Each of the 12 sheets that contain indium in the table has its layer spacing, effective hole mass and mean nearest-neighbour distance listed, as calculated with PBE+D3(BJ) in VASP 6.6.1.

| crystal | form | layer spacing (Å) | hole mass (mₑ) | mean nearest-neighbour distance (Å) |
|---|---|---|---|---|
| GaInS2 | 4 layers | 7.877 | 3.6 | 2.44 |
| GaInSeS | 4 layers | 8.040 | 2.2 | 2.51 |
| Ga3InSe4 | 2 layers | 8.074 | 1.9 | 2.49 |
| InS | 3 layers | 8.084 | 3.5 | 2.53 |
| GaIn2Se3 | 2 layers | 8.230 | 2.1 | 2.58 |
| In3Se2S | 2 layers | 8.262 | 6.5 | 2.60 |
| In4TeSeS2 | 2 layers | 8.454 | 2.4 | 2.60 |
| GaInTe2 | 2 layers | 8.532 | 1.1 | 2.65 |
| In4Te2SeS | 2 layers | 8.639 | 1.6 | 2.67 |
| InTe | 3 layers | 8.772 | 0.9 | 2.82 |
| AlInS3 | 3 layers | 8.926 | 0.5 | 2.40 |
| YInSe2S | 2 layers | 9.270 | 0.6 | 2.70 |

- The effective hole mass ranges from 0.5 mₑ for AlInS3 up to 6.5 mₑ for In3Se2S.
- The effective hole mass and the layer spacing tend to move in opposite directions: a larger effective hole mass usually comes with a smaller layer spacing.
- In3Se2S and GaInSeS go against this. The effective hole mass is 6.5 mₑ for In3Se2S and 2.2 mₑ for GaInSeS, while the layer spacing is 8.262 Å for In3Se2S and 8.040 Å for GaInSeS, so In3Se2S has the larger layer spacing despite its larger effective hole mass.